# Computed values of band gaps, crystals that contain magnesium

For 12 crystals that contain magnesium, we calculated the band gaps with PBE, using VASP 6.6.1. The results are collected in the following table. All calculations start from structures relaxed beforehand with r2SCAN. The mean atomic mass is taken from the formula of each crystal rather than from the calculations.

| crystal | structure | mean atomic mass (u) | band gap (eV) |
|---|---|---|---|
| Mg2SnPbS4 | Cmmm | 63 | 0.000 |
| MgCd3HgSe5 | Cm | 96 | 0.513 |
| MgCdSnO3 | Pmm2 | 51 | 0.591 |
| MgCd2Se3 | Cmc2_1 | 81 | 1.224 |
| NaMgAlSe3 | C2/c | 52 | 1.269 |
| Ca3MgTe8 | R-3 | 97 | 1.696 |
| MgCdSeS | P3m1 | 62 | 1.727 |
| MgCd2S3 | Cmc2_1 | 58 | 1.815 |
| Mg2ZrSnO6 | I4/m | 35 | 2.227 |
| MgZnO2 | R-3m | 30 | 2.291 |
| Mg6ZnO7 | R-3m | 23 | 3.568 |
| MgZnAl2Ga2O8 | Imm2 | 29 | 3.662 |

- On the whole, a larger band gap tends to come with a lower mean atomic mass.
- This does not hold for Ca3MgTe8 and Mg2SnPbS4. The band gap of Ca3MgTe8 is larger (1.696 eV against 0.000 eV), but its mean atomic mass of 97 u is higher than the 63 u of Mg2SnPbS4.
- The mean band gap is 3.174 eV for the 3 crystals that contain zinc and 1.229 eV for all others.